Calculated density and volume per atom (method PBE+D3(BJ), code GPAW 26.7.0) are tabulated for 15 crystals of space group Pm.

```
crystal       density (g/cm³)  volume per atom (Å³)
W3MoS8                    7.1                 17.65
Mo4TeSe2S5                6.2                 18.64
NbW3Se5S3                 8.2                 19.18
Nb3MoSe3S5                5.6                 19.20
ZrVSe2S2                  5.0                 20.13
W3MoSe8                   8.7                 20.27
NbW3Te6Se2                9.2                 23.50
Mo4Te7Se                  8.0                 23.60
HfPdTe2Se2                8.1                 23.88
Hf2TeSeS2                 7.2                 24.10
W3MoTe8                   9.5                 24.40
Bi3SbS4Br4                6.2                 26.63
Al6Ga2Te3Se5              4.2                 26.74
Sb4Se3SI4                 5.8                 30.23
Bi4Te3Se2S                7.7                 30.32
```

The density ranges from 4.2 g/cm³ for Al6Ga2Te3Se5 to 9.5 g/cm³ for W3MoTe8. No systematic dependence of the density on the volume per atom is apparent. The density follows from the mean atomic mass (u) over the volume per atom (Å³), times 1.6605 for g/cm³.